For 19 point defects in crystals that contain antimony, the table lists density of states near the Fermi level and change in volume per atom as calculated at the PBE level in Quantum ESPRESSO 7.5.

```
crystal     crystal structure                      defect  DOS within 0.4 eV of the Fermi level (states/eV per atom)  change in volume (%)
InBSb2                  P-4m2                      25% Zn                                                       0.24                 -3.80
AlInSbP                  P3m1                      25% Mg                                                       0.15                 -3.04
Cu3SbSe4                I-42m  Si-doped, cell of 32 atoms                                                       0.41                 -2.53
Mn2BiSb                 P-6m2                      25% Pb                                                       0.56                 -0.72
AlIn3Sb3As               Pmmm                    16.7% Cd                                                       0.51                 -0.53
TiFeSb           half-Heusler  Nb-doped, cell of 24 atoms                                                       0.83                 -0.24
Zr5AgSb3             P6_3/mcm                      10% Hf                                                       0.65                 -0.22
LaCrSb3                  Pbcm                       25% V                                                       0.56                  0.16
YSb                 rock salt                      25% Sn                                                       0.35                  0.23
Ti3Sb                   Pm-3n  Pb-doped, cell of 32 atoms                                                       1.51                  0.62
MgAgSb                 P4/nmm  Bi-doped, cell of 24 atoms                                                       0.32                  0.77
PtSb                NiAs type  Au-doped, cell of 32 atoms                                                       0.49                  0.78
Ga4Sb3As                  R3m                      25% Si                                                       0.25                  0.85
In3Sb2P                  P3m1  Sn-doped, cell of 24 atoms                                                       0.13                  1.09
In2SbAs                  P4mm  Te-doped, cell of 32 atoms                                                       0.46                  2.70
MnNi2Sb               Heusler                      25% Li                                                       0.45                  2.75
Hf2CuSb3                P-4m2  Pb-doped, cell of 24 atoms                                                       0.49                  2.79
Ag3Sb                    Pmm2                    16.7% Cd                                                       0.34                  3.49
GaSb                    I-4m2                      25% Sn                                                       0.45                  5.33
```

There is no evident tendency linking density of states near the Fermi level and change in volume per atom among these entries. The change in volume per atom is largest for GaSb with 25% Sn and smallest for InBSb2 with 25% Zn.